Density of states near the Fermi level and net spin moment per atom of crystals of four elements

This exercise uses 14 crystals of four elements. Their density of states near the Fermi level and net spin moment per atom come from calculations with PBE in Quantum ESPRESSO 7.5. The mean atomic mass was worked out from the formula. It is not a result of the calculations. These calculations do not show whether all of these crystals can be made. Some exist only on paper.

| crystal | DOS within 0.2 eV of the Fermi level (states/eV per atom) | net moment per atom (μB) | mean atomic mass (u) |
|---|---|---|---|
| Sr2RuPbO6 (I4/m) | 0.181 | 0.25 | 58 |
| Li2TaOsO6 (R3) | 0.234 | 0.28 | 48 |
| Ca2FeSbO6 (P4/mmm) | 0.278 | 0.42 | 35 |
| Ti2CrCN2 (P-3m1) | 0.302 | 0.40 | 31 |
| Li2Cu2MoS4 (I-42m) | 0.334 | 0.22 | 41 |
| SrVCdO4 (I4mm) | 0.346 | 0.12 | 45 |
| La2VFeO6 (P4/mmm) | 0.421 | 0.47 | 48 |
| Mn2Al2GaPb (P4mm) | 0.423 | 0.69 | 73 |
| TiAl2PbO6 (P-3m1) | 0.437 | 0.00 | 41 |
| MnFeNi5Pd (Amm2) | 0.690 | 1.24 | 64 |
| Nb3Ga2Fe3C2 (P-4m2) | 0.710 | 0.55 | 61 |
| Fe2Co3Ni2Pd (Pmm2) | 0.781 | 1.53 | 64 |
| Fe2CoNiPd2 (Amm2) | 0.793 | 1.51 | 74 |
| Co3Ni3RuGe (R3) | 1.182 | 0.90 | 66 |

The density of states near the Fermi level ranges from 0.181 states/eV per atom for Sr2RuPbO6 to 1.182 states/eV per atom for Co3Ni3RuGe. The net spin moment per atom and the density of states near the Fermi level mostly rise together. A crystal with a larger net spin moment per atom usually has a higher density of states near the Fermi level. The trend has exceptions. One is Ca2FeSbO6. Its net spin moment per atom is 0.42 μB, above the 0.00 μB of TiAl2PbO6. But its density of states near the Fermi level, 0.278 states/eV per atom, is lower than the 0.437 states/eV per atom of TiAl2PbO6. Another exception is Li2TaOsO6 compared with SrVCdO4. Its net spin moment per atom is larger: 0.28 μB, while SrVCdO4 has 0.12 μB. Still, its density of states near the Fermi level of 0.234 states/eV per atom is lower than the 0.346 states/eV per atom of SrVCdO4. Take the 3 crystals that contain cobalt. Their density of states near the Fermi level is 0.919 states/eV per atom on average. The remaining crystals average 0.396 states/eV per atom.